## Calculated mean nearest-neighbour distance, electron affinity and band gap for films with (100) faces

For 19 films with (100) faces, the mean nearest-neighbour distance, electron affinity and band gap were calculated with PBEsol in GPAW 26.7.0, and the results are collected below.

| crystal | crystal structure | film | mean nearest-neighbour distance (Å) | electron affinity (eV) | band gap (eV) |
|---|---|---|---|---|---|
| SrCa2F6(100) | I4/mmm | 7.8 Å | 2.3066 | 1.007 | 5.7 |
| Cs5Br4Cl(100) | I4/m | 5.6 Å | 3.4182 | 1.315 | 4.1 |
| Si2CN4(100) | Aea2 | 13.8 Å | 1.4895 | 2.893 | 3.7 |
| KC(100) | Immm | 11.7 Å | 2.0947 | 0.870 | 3.0 |
| KLaTiO4(100) | P4/nmm | 7.6 Å | 2.0889 | 1.684 | 2.9 |
| GeO2(100) | P4_32_12 | 7.5 Å | 1.7649 | 5.052 | 2.5 |
| SrAlGaSe4(100) | P4/nbm | 3.8 Å | 2.5180 | 3.354 | 2.5 |
| Nb2O5(100) | C2/m | 6.4 Å | 1.8513 | 3.882 | 2.0 |
| CsTlP2S6(100) | Imm2 | 14.2 Å | 2.2884 | 4.010 | 1.7 |
| Sc3InN4(100) | I4/mmm | 4.5 Å | 2.1514 | 2.602 | 1.4 |
| Ag2S(100) | Cmcm | 9.3 Å | 2.4151 | 4.235 | 1.4 |
| Al5As2P3(100) | Imm2 | 7.9 Å | 2.3612 | 4.387 | 1.2 |
| CdPbSe2(100) | Pmn2_1 | 8.1 Å | 2.6470 | 4.020 | 1.2 |
| AlIn2As3(100) | I-4m2 | 8.4 Å | 2.5372 | 4.047 | 1.0 |
| In2PN(100) | – | 8 Å, P at the surface | 2.2112 | 4.438 | 0.9 |
| GeSnO4(100) | Cmmm | 12.9 Å | 1.9125 | 7.209 | 0.8 |
| Pb5TeSe4(100) | C2/m | 12.6 Å | 2.8903 | 3.992 | 0.6 |
| Si3GeC2(100) | C2 | 9.9 Å | 1.9526 | 4.730 | 0.5 |
| Si2GeC(100) | Pmn2_1 | 6.8 Å | 1.9811 | 4.549 | 0.3 |

The electron affinity and the band gap largely run against each other: a larger electron affinity usually comes with a smaller band gap. GeO2(100) and Pb5TeSe4(100) provide a counterexample. The electron affinity of GeO2(100) is larger (5.052 eV against 3.992 eV), but the band gap of GeO2(100) is larger (2.5 eV against 0.6 eV). Among the crystals, 4 contain germanium. Their electron affinity averages 5.385 eV, while that of the others averages 3.116 eV.